### Crystals of space group P3m1 that contain sulfur: mean nearest-neighbour distances

In this section we look at 7 crystals of space group P3m1 that contain sulfur, whose mean nearest-neighbour distances were calculated with rev-vdW-DF2 in VASP and are given in the table below. Only the mean atomic mass stands apart from the calculated values, because it is determined by the formula.

```
crystal,mean atomic mass (u),mean nearest-neighbour distance (Å)
PtTeS,118,2.565
ReMoTeSeS2,92,2.486
PtSn2Se4S2,90,2.621
ZnPbS2,84,2.468
Mo4SeS,82,2.540
Ge4TeSe4S3,69,2.557
ZrTi2Se3S3,58,2.532
```

The mean nearest-neighbour distance does not appear to follow the mean atomic mass in any clear way across this table. The mean nearest-neighbour distance is largest for PtSn2Se4S2, where it reaches 2.621 Å, and smallest for ZnPbS2, where it comes to 2.468 Å.